**Mean nearest-neighbour distance and density of states near the Fermi level for a set of crystals that contain aluminium**

The table below gives the mean nearest-neighbour distance and density of states near the Fermi level of 9 crystals that contain aluminium, calculated with r2SCAN-L in VASP.

```
crystal	mean nearest-neighbour distance (Å)	DOS within 0.2 eV of the Fermi level (states/eV per atom)
AlGaInAs3 (I4mm)	2.5380	0.331
AlGaInSb3 (I4mm)	2.7491	0.479
Al3Cu2 (P-3m1)	2.4538	0.233
AlP (rock salt)	2.5172	0.314
Al4Ni3Cu (Cmmm)	2.4921	0.323
Al3NiCuIr (P4mm)	2.5340	0.229
Al2Ir (antifluorite)	2.5366	0.423
Sc3AlCu2 (P4/mmm)	2.8141	0.632
Ti3Al (Cu3Au type)	2.8539	1.025
```

Crystals with a higher density of states near the Fermi level tend, on the whole, to have a larger mean nearest-neighbour distance as well. This does not hold for Al4Ni3Cu and Al3NiCuIr. The density of states near the Fermi level of Al4Ni3Cu is higher, at 0.323 states/eV per atom against 0.229 states/eV per atom, but its mean nearest-neighbour distance is smaller, at 2.4921 Å against 2.5340 Å. At 2.8539 Å, the mean nearest-neighbour distance of Ti3Al is the largest in the table. That of Al3Cu2, at 2.4538 Å, is the smallest.